**Sheets that contain sulfur: mean nearest-neighbour distance and band gap**

Each of the 8 sheets that contain sulfur in this table has its mean nearest-neighbour distance and band gap given, calculated with PBEsol in VASP.

```
crystal      mean nearest-neighbour distance (Å)  band gap (eV)
Ge2Sb2S5                                    2.66           0.51
Zr2Sn2Se5S3                                 2.60           0.00
Mo3Te3Se2S                                  2.53           1.43
ZrPtTe2S2                                   2.51           0.00
ReW2MoS8                                    2.39           0.00
MnPS3                                       2.14           0.00
AlFeP2S6                                    2.14           0.15
SiPbCS                                      2.03           0.57
```

In this table the mean nearest-neighbour distance and the band gap show no clear relation.